The table collects the calculated maximum gap near the Fermi level, change in volume per atom and distance to the site's neighbours of 9 point defects in crystals that contain carbon, obtained with PBEsol as implemented in GPAW.

| crystal | crystal structure | defect | max. gap near the Fermi level (eV) | change in volume (%) | mean distance to neighbours (Å) |
|---|---|---|---|---|---|
| CaCO3 | R-3c | 16.7% Al | 4.79 | 3.29 | 1.699 |
| C | I4_1/amd | 1.85% B, −1% biaxial strain in the (001) plane | 3.68 | 0.27 | 1.570 |
| Si5SnC6 | R3 | 10% In | 1.81 | 3.97 | 2.151 |
| CuSeCN | R3m | As-doped, cell of 32 atoms | 1.56 | −0.65 | 1.880 |
| SiC | P3m1 | Al-doped, cell of 40 atoms | 1.44 | 0.80 | 1.980 |
| Si3SnC4 | P3m1 | Sb-doped, cell of 32 atoms | 0.92 | 2.72 | 2.107 |
| SiSnC2 | P3m1 | Ge-doped, cell of 36 atoms | 0.72 | 0.70 | 2.052 |
| Si2SnC3 | P3m1 | N-doped, cell of 24 atoms | 0.59 | −0.96 | 2.040 |
| Si3GeC4 | P3m1 | As-doped, cell of 32 atoms | 0.58 | 4.65 | 2.242 |

The distance to the site's neighbours is largest for As-doped Si3GeC4 (2.242 Å) and smallest for C with 1.85% B (1.570 Å). Crystals with a larger distance to the site's neighbours tend to have a smaller maximum gap near the Fermi level. An exception to this tendency is provided by Si5SnC6 with 10% In and N-doped Si2SnC3: Si5SnC6 with 10% In has the larger distance to the site's neighbours of the two (2.151 Å against 2.040 Å), yet its maximum gap near the Fermi level (1.81 eV) is larger than that of N-doped Si2SnC3 (0.59 eV). The 6 crystals that contain silicon have a mean distance to the site's neighbours of 2.095 Å, compared with 1.716 Å for the remaining crystals.